In the table, 11 crystals of four elements appear with their Poisson's ratio, volume per atom and minimum optical phonon frequency. Each value was calculated with PET-MAD-S 1.6 in UPET 0.3.1.

```
crystal             Poisson's ratio  volume per atom (Å³)  min. optical phonon at Γ (cm⁻¹)
Ti2TaVSi8 (C222)             0.1696                 13.59                           167.54
K2TaSbO6 (P4/mmm)            0.2086                 12.63                            36.18
TaNbW2As8 (Cm)               0.2362                 17.71                            70.69
AlGa3InAs5 (Imm2)            0.2549                 23.92                            51.69
Al6SbAs3P2 (Cm)              0.2569                 23.14                            78.22
Al2GaAsN2 (Cm)               0.2645                 13.83                           141.80
Ga2InAsN2 (Cm)               0.2924                 15.93                            96.93
NaSr2AsI2 (P-6m2)            0.3355                 35.53                            33.86
Cd2HgTe2S (P3m1)             0.3567                 31.91                            21.40
In2AgBiSe2 (I-4m2)           0.3648                 31.26                            26.84
CaHfZnIr (F-43m)             0.3853                 18.80                            75.12
```

On the whole, the minimum optical phonon frequency was lower where the volume per atom was larger. One exception was Al6SbAs3P2. Its volume per atom of 23.14 Å³ was larger than the 12.63 Å³ of K2TaSbO6, but its minimum optical phonon frequency of 78.22 cm⁻¹ was higher than the 36.18 cm⁻¹ of K2TaSbO6.